The table lists the band gap, lattice parameter c and maximum zone-centre phonon frequency without LO shift of 7 crystals of space group I4/m that contain nitrogen, calculated with PBEsol in VASP. The mean atomic mass required no calculation. It was determined from the formula of each crystal.

```
crystal,band gap (eV),mean atomic mass (u),c (Å),"max. phonon at Γ, no LO shift (cm⁻¹)"
YAl4N5,2.34,27,4.42,744
TaNb4N5,0.00,62,4.35,644
Sc4AlN5,0.16,28,4.43,596
Sc4GaN5,0.48,32,4.45,570
YSc4N5,0.00,34,4.57,568
Sc4InN5,0.90,36,4.50,549
Zr4HfN5,0.00,61,4.54,514
```

The calculated maximum zone-centre phonon frequency without LO shift was highest for YAl4N5 (744 cm⁻¹) and lowest for Zr4HfN5 (514 cm⁻¹). Crystals with a larger lattice parameter c mostly had a lower maximum zone-centre phonon frequency without LO shift. YAl4N5 was an exception when compared with TaNb4N5. Its lattice parameter c was larger, 4.42 Å against 4.35 Å, and yet its maximum zone-centre phonon frequency without LO shift was higher, 744 cm⁻¹ against 644 cm⁻¹.